## Table of mean nearest-neighbour distance, density and formation energy for crystals of space group R3m

Below are the mean nearest-neighbour distance, density and formation energy of 12 crystals of space group R3m. All values come from PET-MAD-S 1.6 calculations run in UPET.

```
crystal	mean nearest-neighbour distance (Å)	density (g/cm³)	formation energy (eV/atom)
Ga4Sb2PN	2.31	5.3	-0.0499
GaTlAsP	2.50	6.2	-0.1075
Al2In3Sb4As	2.69	5.1	-0.2463
Al2In3Sb3As2	2.63	5.1	-0.2939
Al2Ga2As3N	2.26	4.5	-0.3259
GaIn4As5	2.58	5.5	-0.3752
Li4CuAgP2	2.51	4.1	-0.5194
MgPb3Te2Se2	3.04	7.3	-0.7249
Mg2Cd4HgSe7	2.62	5.3	-0.8911
Zn3BeSeS3	2.26	4.1	-0.9921
NaAsNF	2.09	4.2	-1.0136
HfTi2Nb2N5	2.17	8.4	-1.6280
```

The mean nearest-neighbour distance hardly differs between GaTlAsP (2.50 Å) and Li4CuAgP2 (2.51 Å), while the density does: 6.2 g/cm³ against 4.1 g/cm³. No clear connection between the mean nearest-neighbour distance and the density appears in these data.